Volumes per atom for a set of crystals that contain oxygen

For 8 crystals that contain oxygen, the table gives the volumes per atom as calculated with PBE. The calculations were run in the unnamed plane-wave code. The mean atomic mass column does not come from the calculations but from the chemical formula.

| crystal | volume per atom (Å³) | mean atomic mass (u) |
|---|---|---|
| In6O (P-31c) | 24.62 | 100.7 |
| La2TaO2 (P4/mmm) | 28.27 | 98.2 |
| Rb2PdO2 (I4/mmm) | 24.77 | 61.9 |
| Zn4O (P3m1) | 14.46 | 55.5 |
| Zn4S3O (I-42m) | 17.88 | 46.7 |
| ZnO (CsCl type) | 9.72 | 40.7 |
| CrO2 (rutile) | 9.62 | 28.0 |
| SiO (Imma) | 17.34 | 22.0 |

Crystals with a larger volume per atom mostly have a higher mean atomic mass as well. SiO and ZnO go against this. The volume per atom of SiO is larger (17.34 Å³ against 9.72 Å³), but its mean atomic mass is lower than that of ZnO (22.0 u against 40.7 u). The 3 crystals that contain zinc have a mean volume per atom of 14.02 Å³, the others one of 20.92 Å³. In6O and Rb2PdO2 have nearly the same volume per atom (24.62 Å³ and 24.77 Å³), but clearly different mean atomic masses: 100.7 u against 61.9 u.